### Calculated values of effective hole mass, band gap and effective electron mass across crystals of three elements

Each row of the table corresponds to one of 8 crystals of three elements and gives its effective hole mass, band gap and effective electron mass. The values were calculated with TASK using GPAW 26.7.0. Structural relaxation was done in a separate, earlier step with PBEsol, and the values here were computed on the resulting structures.

| crystal | hole mass (mₑ) | band gap (eV) | electron mass (mₑ) |
|---|---|---|---|
| TiPdGe (half-Heusler) | 0.69 | 0.852 | 1.188 |
| MgHfAs2 (I-42d) | 1.54 | 2.011 | 0.788 |
| NaLiS2 (P3m1) | 1.32 | 2.099 | 0.679 |
| NaInS2 (R-3m) | 0.81 | 3.118 | 0.489 |
| AlInS2 (Pmn2_1) | 0.54 | 2.813 | 0.391 |
| Ga2CdS4 (I-4) | 0.57 | 3.776 | 0.293 |
| AlGa2N3 (Cc) | 0.52 | 3.785 | 0.245 |
| Zn4TeSe3 (P-43m) | 0.31 | 2.532 | 0.175 |

As a rule, though not without exceptions, the crystals whose band gap is larger are those whose effective electron mass is smaller. Set against Zn4TeSe3, NaInS2 breaks the pattern: with 3.118 eV its band gap is larger than the 2.532 eV of Zn4TeSe3, but with 0.489 mₑ its effective electron mass is larger than the 0.175 mₑ of Zn4TeSe3.